Computed Fermi velocities across crystals that contain copper

The table lists the Fermi velocities of 13 crystals that contain copper, calculated with LAK in VASP. All calculations use structures previously relaxed with PBEsol. The mean atomic mass is not a calculated result but follows from the formula.

```
crystal   structure  mean Fermi velocity (×10⁵ m/s)  mean atomic mass (u)
TiCu           R-3m                             3.7                    56
NiCuRu2        Pmmm                             3.7                    81
CuRu        WC type                             3.8                    82
Nb2CuRu        P4mm                             4.1                    88
CoNiCu2        R-3m                             4.2                    61
CuIrMo2        Pmm2                             4.3                   112
CuW          P4/nmm                             4.4                   124
FeCu           R-3m                             5.0                    60
CoCu2Pt         R3m                             5.5                    95
CoCu        WC type                             5.7                    61
InCuAgPt       Pmmm                             8.8                   120
Al2CuAg        Pmm2                             8.8                    56
In2CuAg        Pmm2                            10.2                   100
```

Split by whether they contain silver, the crystals differ in mean Fermi velocity: 9.3 ×10⁵ m/s for those 3, 4.4 ×10⁵ m/s for the others. Across the table, the mean atomic mass says little about the Fermi velocity.